We calculated the maximum gap near the Fermi level and distance to the site's neighbours for 12 point defects in crystals that contain tin with PBE+D3(BJ) in VASP, and the results are listed below.

```
crystal	crystal structure	defect	max. gap near the Fermi level (eV)	mean distance to neighbours (Å)
SnSeS	P3m1	P-doped, cell of 36 atoms	0.218	2.5991
PtSnS4	P2/m	12.5% As, −2.25% biaxial strain in the (001) plane	0.232	2.6463
HfSnSeS3	P3m1	As-doped, cell of 24 atoms	0.244	2.7276
ZrSnSe3S	P3m1	Cl-doped, cell of 24 atoms	0.276	2.7032
PtSn2Se5S	Cm	6.67% As	0.280	2.6502
ZrSnS4	P3m1	6.25% Sb	0.322	2.9954
Sn2SeS3	P3m1	12.5% Al	0.364	2.5282
SnS2	CdI2 type	Sb-doped, −2.4% biaxial strain in the (0001) plane, cell of 27 atoms	0.449	2.6014
ZnSnSe2	R3m	14.3% Al	0.525	2.3707
HfSnS4	P-3m1	Se-doped, cell of 24 atoms	0.809	2.6704
SnO	Pmn2_1	25% F, −0.5% biaxial strain in the (010) plane	1.069	2.4216
HfSnO4	P-3m1	Cl-doped, cell of 24 atoms	1.954	2.6836
```

In this table, the maximum gap near the Fermi level and the distance to the site's neighbours are not related in any clear way. The 9 crystals that contain sulfur have a mean distance to the site's neighbours of 2.6802 Å. For the others, the mean is 2.4920 Å. The distance to the site's neighbours runs from 2.3707 Å for ZnSnSe2 with 14.3% Al up to 2.9954 Å for ZrSnS4 with 6.25% Sb.